For 13 crystals that contain yttrium, we calculate the maximum atomic spin moment and volume per atom with PBE, running the calculations in VASP 6.6.1, and collect the results in the table below. The formula alone fixes the mean atomic mass, so this column is not a computed result.

```
crystal      structure  max. spin moment of an atom (μB)  mean atomic mass (u)  volume per atom (Å³)
Y2AlFeO6         Fm-3m                               0.9                  35.7                 10.33
Y2Fe17C3          R-3m                               2.6                  52.9                 12.15
YCr3FeC         P6/mmm                               1.8                  52.1                 12.98
LaYNi10           Pmmm                               0.4                  67.9                 13.87
Y5Co4Rh11C4     P4/mmm                               0.4                  77.5                 14.20
YCoSi             Pnma                               0.0                  58.6                 16.66
Y3Al7Fe4          Immm                               0.0                  48.5                 17.08
Y2Ga8Co         P4/mmm                               0.0                  72.2                 18.27
YMnGe3            Cmmm                               2.2                  72.3                 19.21
La3YMn4Ge4        P4mm                               3.2                  84.7                 21.57
Y3Fe3Sb4          Fdd2                               2.0                  92.1                 22.29
Y9Co2As4        P4/mbm                               0.0                  81.2                 23.42
Y4NiSn8           Pmm2                               0.0                 104.9                 25.24
```

The mean maximum atomic spin moment reaches 0.1 μB in the 4 crystals that contain cobalt and 1.5 μB in the remaining crystals. Knowing the maximum atomic spin moment of a crystal here tells us little about its volume per atom.

PBE typically overestimates volumes a little, so its densities fall slightly below measured values.